### Formation energy, mean nearest-neighbour distance and density across a set of crystals that contain strontium

The table below lists the formation energy, mean nearest-neighbour distance and density of 14 crystals that contain strontium, all calculated with SevenNet-0 in SevenNet.

```
crystal                    formation energy (eV/atom)  mean nearest-neighbour distance (Å)  density (g/cm³)
BaSrO4 (Amm2)                                 -1.8452                                1.870              4.0
Sr2TeO5 (C2/c)                                -2.1566                                2.086              5.4
Sr2TiSnO6 (P4/mmm)                            -2.6978                                2.149              5.6
Sr2ZrRuO6 (P4/mbm)                            -2.5268                                2.159              5.7
NaSrHfNbO6 (F-43m)                            -2.9230                                2.190              5.8
SrBi2O6 (P-31m)                               -1.4166                                2.200              6.7
Sr2HfPbO6 (I4/m)                              -2.5686                                2.200              7.5
Sr2TaSnO6 (P4/mmm)                            -2.5712                                2.211              6.8
SrHfO3 (cubic perovskite)                     -3.3993                                2.242              7.3
Sr2SiN2Cl2 (C2/m)                             -1.3865                                2.294              3.1
BaSr3HF7 (Amm2)                               -3.4702                                2.538              4.2
BaSrPbF6 (P3m1)                               -3.3807                                2.563              5.5
Sr2BrN (R-3m)                                 -1.3618                                2.806              4.5
Sr2InPd2 (C2/c)                               -0.6694                                2.952              6.3
```

Neither a rising nor a falling tendency of the mean nearest-neighbour distance with the formation energy can be made out in these data. These calculations do not settle whether every crystal listed can be made, and some of them have so far existed only on paper.